Computed density and lattice parameter a for crystals of the CsCl type that contain fluorine

The table below lists the density and lattice parameter a of 6 crystals of the CsCl type that contain fluorine, calculated with PBE in VASP 6.6.1. PBE usually gives volumes slightly larger than measured ones, and therefore densities that are slightly too low.

| crystal | density (g/cm³) | a (Å) |
|---|---|---|
| CaF | 2.6 | 3.3729 |
| KF | 2.8 | 3.2573 |
| GaF | 4.7 | 3.1643 |
| ZrF | 6.1 | 3.1125 |
| SiF | 2.8 | 3.0260 |
| IrF | 13.4 | 2.9709 |

Of the crystals in the table, CaF has the largest lattice parameter a (3.3729 Å) and IrF the smallest (2.9709 Å). Crystals with a larger lattice parameter a tend to have a lower density, although the relation is not strict. GaF departs from this tendency: its lattice parameter a is larger than that of SiF (3.1643 Å against 3.0260 Å), yet its density is higher (4.7 g/cm³ against 2.8 g/cm³).